Using the unnamed code with PBE, we computed the volume per atom and density of 11 crystals that contain oxygen, and the table reports the results. The mean atomic mass in the table is not a result of the calculations but follows directly from the formula.

```
crystal   structure  volume per atom (Å³)  density (g/cm³)  mean atomic mass (u)
ZnO5           C2/m                 14.30              2.8                    24
Cd3NiO        Pm-3m                 18.35              7.5                    82
LiTaO2       P6/mmm                 16.84              5.4                    55
CuO            Cccm                 11.19              5.9                    40
Lu2Ir2O7      Fd-3m                 11.87             10.8                    77
AlO2             P1                 11.07              2.9                    20
Sn3Te2O      P6/mmm                 31.59              5.5                   105
Sr2TeO         R-3m                 26.46              5.0                    80
AlO5         P4/mmm                 16.03              1.8                    18
CdSn2O3        Cmmm                 20.88              5.3                    66
BaBi2O3      P6/mmm                 19.44              8.6                   101
```

In general, the density is higher where the mean atomic mass is higher, with some exceptions. Sn3Te2O runs against this trend. Its mean atomic mass is higher than that of Lu2Ir2O7 (105 u against 77 u), yet its density is lower (5.5 g/cm³ against 10.8 g/cm³).

Density is the mean atomic mass divided by the volume per atom. Compared with Lu2Ir2O7, Sn3Te2O has the heavier atoms but also the larger volume per atom, 31.59 Å³ against 11.87 Å³. The larger volume is what makes Sn3Te2O the less dense crystal. A further exception is found for Sr2TeO and CuO: Sr2TeO has the higher mean atomic mass (80 u against 40 u), yet its density of 5.0 g/cm³ is lower than the value of 5.9 g/cm³ for CuO. The density of Sr2TeO is below that of CuO even though the atoms of Sr2TeO are heavier on average. This is explained by the volume per atom of 26.46 Å³ for Sr2TeO, compared with 11.19 Å³ for CuO, since the density is the mean atomic mass over the volume per atom. Of all entries, Lu2Ir2O7 shows the highest density and AlO5 the lowest, at 10.8 g/cm³ and 1.8 g/cm³ respectively. The volumes calculated with PBE usually exceed the measured ones slightly. The densities are correspondingly slightly too low.